## Sheets that contain bismuth: ionisation energy and band gap

Calculations with HSE06+D3(BJ) in VASP provided the ionisation energy and band gap for the 11 sheets that contain bismuth in the following table. Before these calculations, all structures had been relaxed with PBEsol.

| crystal | ionisation energy (eV) | band gap (eV) |
|---|---|---|
| PbBi2Se4 | 6.203 | 1.31 |
| BiAsN2F2 | 6.692 | 3.50 |
| Bi3SbTe6 | 5.520 | 1.30 |
| CdBi2Se4 | 6.133 | 1.41 |
| BiSbN2F2 | 7.125 | 2.88 |
| Bi5SbSe9 | 6.140 | 1.33 |
| BiPN2F2 | 6.037 | 3.71 |
| Bi2Se3 | 6.374 | 1.49 |
| SrBi2Se4 | 6.587 | 1.84 |
| Bi2Sb4Se9 | 5.811 | 1.07 |
| BiSb5Se9 | 5.753 | 1.02 |

Of all entries, BiSbN2F2 has the highest ionisation energy (7.125 eV) and Bi3SbTe6 the lowest (5.520 eV). Where the band gap is larger, the ionisation energy is in most cases higher too. Compared with Bi2Se3, BiPN2F2 has the larger band gap (3.71 eV against 1.49 eV), but its ionisation energy, 6.037 eV, is lower than the 6.374 eV of Bi2Se3. Taking only the 3 crystals that contain fluorine, the mean ionisation energy comes to 6.618 eV. The remaining crystals give 6.065 eV.